Results for crystals that contain oxygen: elastic constant C33, effective electron mass and elastic constant C13

This memo reports the elastic constant C33, effective electron mass and elastic constant C13 of 8 crystals that contain oxygen. All values were calculated with PBE using VASP.

<table>
<tr><th>crystal</th><th>structure</th><th>C33 (GPa)</th><th>electron mass (mₑ)</th><th>C13 (GPa)</th></tr>
<tr><td>AgIO3</td><td>P6_3</td><td>28</td><td>1.192</td><td>12.1</td></tr>
<tr><td>CaZrSO2</td><td>P4/mmm</td><td>158</td><td>0.460</td><td>34.0</td></tr>
<tr><td>KNbO3</td><td>R3m</td><td>194</td><td>0.921</td><td>44.0</td></tr>
<tr><td>MgZnSi2O6</td><td>R3</td><td>302</td><td>0.372</td><td>71.2</td></tr>
<tr><td>LuYO3</td><td>P3m1</td><td>180</td><td>0.460</td><td>95.6</td></tr>
<tr><td>AlIn3O6</td><td>R3</td><td>229</td><td>0.196</td><td>97.9</td></tr>
<tr><td>SiGeO4</td><td>I-4m2</td><td>294</td><td>0.366</td><td>137.1</td></tr>
<tr><td>SnSiO4</td><td>P-42_1m</td><td>522</td><td>0.262</td><td>147.1</td></tr>
</table>

Of the crystals in the table, SnSiO4 has the highest elastic constant C13, at 147.1 GPa, and AgIO3 has the lowest, at 12.1 GPa. As a rule, though not without exceptions, the crystals with the higher elastic constant C13 are those with the smaller effective electron mass. The tendency is not followed by KNbO3 and CaZrSO2. Here KNbO3 has the higher elastic constant C13, 44.0 GPa compared with 34.0 GPa, while its effective electron mass of 0.921 mₑ is larger than the value of 0.460 mₑ for CaZrSO2. A mean elastic constant C13 of 118.5 GPa is obtained for the 3 crystals that contain silicon, against 56.7 GPa for all others.